For 6 films with (001) faces that contain gold, surface energy and work function were calculated with r2SCAN using GPAW. The results are given below.

\begin{tabular}{lrrrr}
\hline
crystal & crystal structure & film & surface energy (J/m²) & work function (eV) \\
\hline
AuSn4(001) & Ccce & 6.5 Å & 0.433 & 4.2 \\
CuAgAu2Sn2(001) & Immm & 20.3 Å & 0.743 & 4.6 \\
NiAuSn(001) & I4/mmm & 18.8 Å & 0.752 & 4.5 \\
GaAu(001) & Pnma & 12.6 Å & 0.989 & 4.3 \\
Au(001) & fcc & 12.4 Å & 1.034 & 5.1 \\
BeAu(001) & P2\_13 & 9.3 Å & 1.142 & 4.7 \\
\hline
\end{tabular}

Work function and surface energy tend to move together here. Crystals with a larger work function mostly show a higher surface energy. The tendency does not hold for CuAgAu2Sn2(001) compared with GaAu(001). With work function values of 4.6 eV and 4.3 eV, their surface energies are 0.743 J/m² and 0.989 J/m², so the surface energy of CuAgAu2Sn2(001) is lower.